Calculated c-axis phonon-limited resistivity at 300 K and volume per atom of crystals of space group P3m1 that contain carbon

For 10 crystals of space group P3m1 that contain carbon we compute the c-axis phonon-limited resistivity at 300 K and volume per atom with r2SCAN, using the unnamed code, and collect the results in the table below.

```
crystal     c-axis phonon-limited resistivity at 300 K (μΩ cm)  volume per atom (Å³)
ZrHfAsC                                                    192                16.198
ZrNb3Al2C2                                                  85                15.162
ZrTa3Al2C2                                                  67                14.915
TaMoAsC                                                     62                13.594
TaVC                                                        20                12.357
TaNbSi2C4                                                   97                12.289
Zr2HfCN2                                                    16                12.238
Ta2NbCN2                                                   176                11.009
TiNb4CN4                                                   749                10.767
Nb2W2CN3                                                   120                10.554
```

In this table the c-axis phonon-limited resistivity at 300 K and the volume per atom show no clear relation. The 4 crystals that contain nitrogen have a mean volume per atom of 11.142 Å³, the others one of 14.086 Å³.

Whether every crystal considered here can be made lies beyond what such calculations show. A few exist only on paper.